The table lists the elastic constant C11 and shear modulus of 8 crystals of two elements, calculated with SG4 in VASP 6.6.1.

| crystal | C11 (GPa) | shear modulus (GPa) |
|---|---|---|
| HgSe (zinc blende) | 60 | 14.1 |
| InSb (zinc blende) | 61 | 20.0 |
| HgS (zinc blende) | 70 | 15.6 |
| InAs (zinc blende) | 78 | 25.6 |
| InO (I4/mmm) | 108 | 21.7 |
| TeO3 (R-3c) | 200 | 101.3 |
| Mg2C (antifluorite) | 287 | 83.8 |
| Be2C (antifluorite) | 581 | 238.8 |

No crystal in the table has an elastic constant C11 above that of Be2C, which is 581 GPa, and none has one below that of HgSe, which is 60 GPa. There is a general trend in the table. When the elastic constant C11 is higher, the shear modulus is in most cases higher as well. Not every pair follows the tendency. HgS has the higher elastic constant C11 (70 GPa, compared with 61 GPa for InSb), yet its shear modulus is lower (15.6 GPa, compared with 20.0 GPa).